**Distance to the site's neighbours and change in volume per atom for a set of point defects in crystals that contain tin**

This table gives calculated values of distance to the site's neighbours and change in volume per atom for 10 point defects in crystals that contain tin. The calculations were done with r2SCAN in the unnamed plane-wave code.

```
crystal     crystal structure                      defect  mean distance to neighbours (Å)  change in volume (%)
Sr2SnO4                  Cmce  Ga-doped, cell of 28 atoms                            1.988                  -2.0
Y3SnC                   Pm-3m   O-doped, cell of 35 atoms                            2.448                  -1.1
Si5Sn3                   Pmm2  As-doped, cell of 32 atoms                            2.473                  -1.5
Si5Ge3Sn6                  Cm  Mg-doped, cell of 28 atoms                            2.738                  -1.0
Cd2Sn2Sb3P                 C2  In-doped, cell of 32 atoms                            2.760                  -0.3
Si4GeSn3                   P2                    6.25% Bi                            2.798                   2.8
Cu2ZnSnSe4              I-42m  Bi-doped, cell of 40 atoms                            2.824                   4.3
MgSnAsP            I2_12_12_1  Te-doped, cell of 32 atoms                            2.835                   2.0
SnS2                    Fd-3m  Te-doped, cell of 48 atoms                            2.861                   1.4
GeSn4Te5                   I4  Pb-doped, cell of 40 atoms                            3.193                   1.2
```

Broadly speaking, where the distance to the site's neighbours is larger, the change in volume per atom is larger as well. Compared with Si4GeSn3 with 6.25% Bi, Pb-doped GeSn4Te5 has the larger distance to the site's neighbours (3.193 Å against 2.798 Å), yet its change in volume per atom of 1.2 % is smaller than the 2.8 % of Si4GeSn3 with 6.25% Bi. Compare Bi-doped Cu2ZnSnSe4 with Te-doped SnS2. Their distance to the site's neighbours is almost identical, at 2.824 Å and 2.861 Å, yet the change in volume per atom is 4.3 % for Bi-doped Cu2ZnSnSe4 and 1.4 % for Te-doped SnS2.